**Crystals of two elements: shear modulus, bulk modulus and transverse speed of sound**

Table 1 lists the shear modulus, bulk modulus and transverse speed of sound of 11 crystals of two elements, calculated at the HSE06 level with the unnamed code. Mean atomic masses were taken from the formulas and are not results of the calculations.

```
crystal	shear modulus (GPa)	mean atomic mass (u)	bulk modulus (GPa)	transverse speed of sound (km/s)
VRu3 (Cu3Au type)	167	89	322	3.868
Ta3Pt (Pm-3n)	117	184	244	2.558
NbO2 (I4_1/a)	100	42	243	4.094
Al2Ru (Pnma)	93	52	180	3.860
VNi2 (Immm)	90	56	236	3.266
Co3Pt (Cu3Au type)	84	93	107	2.635
Ta5Nb (R-3m)	63	166	205	2.048
IrGe (Pnma)	60	132	184	2.041
SrO (NiAs type)	48	52	89	3.069
ScCu (CsCl type)	44	54	88	2.919
GaPd (CsCl type)	31	88	144	1.752
```

At 322 GPa, the bulk modulus of VRu3 is the highest in the table. That of ScCu, 88 GPa, is the lowest. A higher bulk modulus is, for most entries, accompanied by a higher shear modulus. Exceptions do occur. Ta5Nb has a higher bulk modulus than Al2Ru (205 GPa against 180 GPa), yet its shear modulus is lower (63 GPa against 93 GPa). Nor does the tendency hold for IrGe and Co3Pt. Here the bulk modulus of IrGe, 184 GPa, is higher than the 107 GPa of Co3Pt, but the corresponding shear modulus values are 60 GPa and 84 GPa, so the shear modulus of IrGe is lower.